Calculated elastic constant C11, shear modulus and density of states near the Fermi level of crystals of space group Fm-3m

The following values of elastic constant C11, shear modulus and density of states near the Fermi level were obtained from PBEsol calculations in the unnamed plane-wave code for 8 crystals of space group Fm-3m.

| crystal | C11 (GPa) | shear modulus (GPa) | DOS within 0.2 eV of the Fermi level (states/eV per atom) |
|---|---|---|---|
| Cs2WI6 | 19 | 6.6 | 1.065 |
| Y6Al2N | 119 | 45.8 | 0.685 |
| InPd6Sn | 215 | 53.2 | 0.632 |
| AlPd7 | 248 | 62.1 | 1.327 |
| Ba2FeBiO6 | 255 | 66.5 | 0.140 |
| Ba2AlRuO6 | 268 | 100.0 | 0.252 |
| Ba2TiRuO6 | 327 | 105.6 | 0.268 |
| AlRh7 | 412 | 152.6 | 0.955 |

The shear modulus ranges from 6.6 GPa for Cs2WI6 to 152.6 GPa for AlRh7. Sorted by elastic constant C11, the crystals stand in exactly the same order as when sorted by shear modulus, without exception.